The table below lists the calculated density of states near the Fermi level and maximum atomic spin moment of 7 point defects in crystals that contain cobalt, obtained with SCAN in VASP 6.6.1. We used crystal structures relaxed earlier with PBE.

| crystal | crystal structure | defect | DOS within 0.4 eV of the Fermi level (states/eV per atom) | max. spin moment of an atom (μB) |
|---|---|---|---|---|
| Co2Rh | P-6m2 | 4.17% Au | 0.86 | 2.1 |
| Fe3CoNi8 | Pmmm | 12.5% Au | 0.59 | 3.2 |
| YCo3B2 | P6/mmm | Co-on-B antisite, cell of 36 atoms | 0.53 | 2.0 |
| Al3CoAg2 | P3m1 | Ge-doped, cell of 24 atoms | 0.39 | 1.2 |
| Sr2Co2O5 | P4/mmm | O vacancy (next to 2 Co), cell of 35 atoms | 0.31 | 2.6 |
| CoNi3Si8 | Pmmm | Co-on-Si antisite (next to 2 Co, 2 Ni and 6 Si), cell of 24 atoms | 0.29 | 1.9 |
| AlFeCo2 | P4/mmm | 25% Ge | 0.27 | 3.0 |

We find no consistent pattern linking the density of states near the Fermi level to the maximum atomic spin moment in this table.